### Mean nearest-neighbour distance and work function in a set of films that contain indium

Here are 7 films that contain indium. The columns show mean nearest-neighbour distance and work function. These are calculated values. The method is PBEsol, and the program is Quantum ESPRESSO.

```
crystal,crystal structure,film,mean nearest-neighbour distance (Å),work function (eV)
YSc3In2(10-10),–,"9 Å, Y at the surface",2.956,3.31
BaIn4(100),I4/mmm,7.4 Å,3.114,3.85
In2Cu(010),C2/m,3.5 Å,2.569,3.99
Al5In2Cu7(110),–,"14 Å, In at the surface",2.549,4.08
In2SbN(11-20),R3m,7.8 Å,2.306,4.21
In2NiAgPd(11-20),P3m1,4.4 Å,2.625,4.38
YIn2N3(001),–,"7 Å, In at the surface",2.361,4.95
```

The mean nearest-neighbour distance and the work function tend to move in opposite directions. A larger mean nearest-neighbour distance usually comes with a smaller work function. Not every pair fits. In2NiAgPd(11-20) has the larger mean nearest-neighbour distance, 2.625 Å compared with 2.549 Å for Al5In2Cu7(110). Its work function, 4.38 eV, is larger than the 4.08 eV of Al5In2Cu7(110). Among these crystals, YIn2N3(001) has the largest work function. YSc3In2(10-10) has the smallest one.